The table lists the band gap, formation energy and volume per atom of 17 crystals that contain hydrogen, as calculated with PBE+D3(BJ) in VASP. Unlike the other columns, the mean atomic mass is not calculated but taken from the formula.

```
crystal       structure  band gap (eV)  formation energy (eV/atom)  mean atomic mass (u)  volume per atom (Å³)
AuBiH4             Cmmm          0.000                      0.4477                    68                12.607
ScAuH4             Cmmm          0.000                     -0.0664                    41                 9.197
In2HSe2I           Pmm2          0.000                     -0.1137                    86                22.749
AsTe3H              R-3          0.000                      0.2483                    92                22.868
SrCaH4           P4/mmm          0.232                     -0.5748                    22                14.533
Rb5PH2           P4/mmm          0.428                     -0.1183                    58                36.565
CuPH2O2            C2/m          1.064                     -0.7229                    21                11.418
Li2H2SeO             Pm          2.016                     -1.0350                    18                11.789
AsHO3               R-3          2.746                     -0.8288                    25                 9.058
Cs3HI2           P4/mmm          3.013                     -1.1604                   109                54.633
BeCdH2F2           Cmmm          3.213                     -1.1542                    27                11.985
NaHS                R3m          3.385                     -0.7801                    19                16.241
NaHS             P2_1/m          3.397                     -0.7823                    19                16.249
NaLiH2           P4/mmm          3.748                     -0.3046                     8                10.547
LiHO             P4/nmm          4.373                     -1.6242                     8                 8.324
NaLiH8C6N6O8         P1          4.578                     -0.9247                    11                 9.495
H2O              P4_2nm          5.480                     -1.0427                     6                 6.224
```

The formation energy ranges from -1.6242 eV/atom for LiHO to 0.4477 eV/atom for AuBiH4. As a general tendency, the band gap is smaller where the formation energy is higher. The tendency does not hold for every pair. For NaLiH2, the formation energy is higher than for Li2H2SeO (-0.3046 eV/atom and -1.0350 eV/atom), but the band gap is larger (3.748 eV and 2.016 eV).